Computed outward shift of the neighbours, defect formation energy and maximum shift of a host atom of point defects in crystals that contain silicon

The table lists the outward shift of the neighbours, defect formation energy and maximum shift of a host atom of 10 point defects in crystals that contain silicon, calculated with PET-OMat-S in UPET 0.3.1.

```json
[
  {"crystal": "Si7Ge7Sn2", "crystal structure": "C2", "defect": "Sn-on-Si antisite (next to 1 Ge and 3 Si), cell of 32 atoms", "mean outward shift of neighbours (Å)": 0.178, "defect formation energy (eV)": 0.30, "max. shift of a host atom (Å)": 0.192},
  {"crystal": "TiReSi", "crystal structure": "P-62m", "defect": "Ti vacancy, cell of 26 atoms", "mean outward shift of neighbours (Å)": -0.047, "defect formation energy (eV)": 3.93, "max. shift of a host atom (Å)": 0.180},
  {"crystal": "ZrHfSi2O8", "crystal structure": "I-4m2", "defect": "Zr-on-Si antisite (site 2 of 2), cell of 36 atoms", "mean outward shift of neighbours (Å)": 0.245, "defect formation energy (eV)": 1.37, "max. shift of a host atom (Å)": 0.271},
  {"crystal": "Si4GeSnN8", "crystal structure": "Pm", "defect": "Ge-on-Si antisite (site 3 of 4), cell of 28 atoms", "mean outward shift of neighbours (Å)": 0.088, "defect formation energy (eV)": 2.23, "max. shift of a host atom (Å)": 0.117},
  {"crystal": "Mg2Si", "crystal structure": "antifluorite", "defect": "Si-on-Mg antisite, cell of 24 atoms", "mean outward shift of neighbours (Å)": -0.092, "defect formation energy (eV)": 1.99, "max. shift of a host atom (Å)": 0.092},
  {"crystal": "Si4Ge5Sn", "crystal structure": "R3m", "defect": "Ge vacancy (site 3 of 5), cell of 29 atoms", "mean outward shift of neighbours (Å)": -0.535, "defect formation energy (eV)": 1.03, "max. shift of a host atom (Å)": 2.169},
  {"crystal": "MgSiP2", "crystal structure": "I-42d", "defect": "Si-on-P antisite, cell of 32 atoms", "mean outward shift of neighbours (Å)": 0.039, "defect formation energy (eV)": 1.95, "max. shift of a host atom (Å)": 0.093},
  {"crystal": "Si5Ge3C2", "crystal structure": "R3m", "defect": "C vacancy (site 2 of 2), cell of 29 atoms", "mean outward shift of neighbours (Å)": -0.231, "defect formation energy (eV)": -1.02, "max. shift of a host atom (Å)": 1.435},
  {"crystal": "TiNiSi2", "crystal structure": "P4/mmm", "defect": "Ti vacancy, cell of 31 atoms", "mean outward shift of neighbours (Å)": -0.128, "defect formation energy (eV)": 1.46, "max. shift of a host atom (Å)": 0.134},
  {"crystal": "Ru4Si3Ge", "crystal structure": "R3", "defect": "Ru-on-Ge antisite, cell of 32 atoms", "mean outward shift of neighbours (Å)": -0.032, "defect formation energy (eV)": 1.77, "max. shift of a host atom (Å)": 0.214}
]
```

The defect formation energy peaks at 3.93 eV for the Ti vacancy in TiReSi and bottoms out at -1.02 eV for the C vacancy in Si5Ge3C2. Crystals with a higher defect formation energy mostly have a smaller maximum shift of a host atom. The Ti vacancy in TiReSi and the Si-on-P antisite in MgSiP2 go against this tendency: the Ti vacancy in TiReSi has the higher defect formation energy (3.93 eV against 1.95 eV), yet its maximum shift of a host atom is larger (0.180 Å against 0.093 Å). The mean defect formation energy is 0.86 eV for the 5 crystals that contain germanium and 2.14 eV for all others. We treat the defects as neutral and take the pure elements as the source and sink of exchanged atoms.